The distance to the site's neighbours and gap between filled and empty levels of 6 scandium-doped crystals that contain oxygen were calculated with HSE06 in the unnamed code and are tabulated below.

| crystal | crystal structure | defect | mean distance to neighbours (Å) | gap between filled and empty levels (eV) |
|---|---|---|---|---|
| CaMoO4 | I4_1/a | Sc-doped, cell of 48 atoms | 2.2854 | 0.000 |
| TiO2 | I4_1/amd | Sc-doped, cell of 30 atoms | 2.0634 | 0.000 |
| Nb2O5 | C2/c | Sc-doped, cell of 28 atoms | 2.0953 | 2.152 |
| LiTaO3 | R3c | Sc-doped, cell of 70 atoms | 2.0703 | 1.270 |
| SrO2 | Cmcm | Sc-doped, cell of 48 atoms | 2.3129 | 2.518 |
| YTaO4 | P2/c | Sc-doped, cell of 24 atoms | 2.3805 | 5.920 |

In most cases the gap between filled and empty levels is larger where the distance to the site's neighbours is larger. Although the distance to the site's neighbours of Sc-doped CaMoO4 is larger than that of Sc-doped LiTaO3 (2.2854 Å against 2.0703 Å), its gap between filled and empty levels is smaller (0.000 eV against 1.270 eV). Sc-doped YTaO4 has the largest distance to the site's neighbours in the table, at 2.3805 Å, and Sc-doped TiO2 the smallest, at 2.0634 Å.